## Calculated formation energy, mean nearest-neighbour distance and elastic constant C44 of crystals that contain chlorine

For 17 crystals that contain chlorine, the formation energy, mean nearest-neighbour distance and elastic constant C44 given below were calculated with MACE-MPA-0 in MACE 0.3.16.

\begin{tabular}{lrrr}
\hline
crystal & formation energy (eV/atom) & mean nearest-neighbour distance (Å) & C44 (GPa) \\
\hline
La3PrCl4O4 (I4mm) & -3.2970 & 2.633 & 22.3 \\
La3BiCl4O4 (I4mm) & -2.8448 & 2.617 & 17.9 \\
SrCaCl4 (R-3m) & -2.5427 & 2.940 & 21.1 \\
CsRbCl2 (P-3m1) & -2.0241 & 3.395 & 7.1 \\
CsBaI2Cl (P4/mmm) & -2.0026 & 3.490 & 2.4 \\
K2BrCl (P4/mmm) & -1.8953 & 3.386 & 3.3 \\
K3ICl2 (P-6m2) & -1.8634 & 3.289 & 7.4 \\
Na3LiCl4 (P-43m) & -1.8608 & 2.553 & 7.5 \\
Li6BrClO2 (P4/mmm) & -1.8398 & 2.133 & 46.3 \\
Li6MnCl8 (Fm-3m) & -1.7761 & 2.566 & 22.9 \\
KSr2AsCl2 (P-6m2) & -1.7506 & 3.134 & 7.9 \\
Li6IClO2 (P4/mmm) & -1.7168 & 2.167 & 35.5 \\
Cs4VBiCl12 (R-3m) & -1.6275 & 2.757 & 4.0 \\
Na3CuCl4 (P-43m) & -1.5019 & 2.509 & 6.9 \\
Cs2PbCl6 (Fm-3m) & -1.4841 & 2.863 & 4.6 \\
CsPbI2Cl (P4/mmm) & -1.3229 & 3.288 & 3.8 \\
LiInAsCl (R3m) & -0.9207 & 2.566 & 10.8 \\
\hline
\end{tabular}

The lowest elastic constant C44, 2.4 GPa, belongs to CsBaI2Cl, and the highest, 46.3 GPa, to Li6BrClO2. Crystals with a larger mean nearest-neighbour distance tend to have a lower elastic constant C44.

One departure from this trend concerns SrCaCl4 and Na3CuCl4. Although the mean nearest-neighbour distance of SrCaCl4 is larger (2.940 Å versus 2.509 Å), its elastic constant C44 is higher (21.1 GPa versus 6.9 GPa). The 4 crystals that contain oxygen have a mean elastic constant C44 of 30.5 GPa, the others one of 8.4 GPa.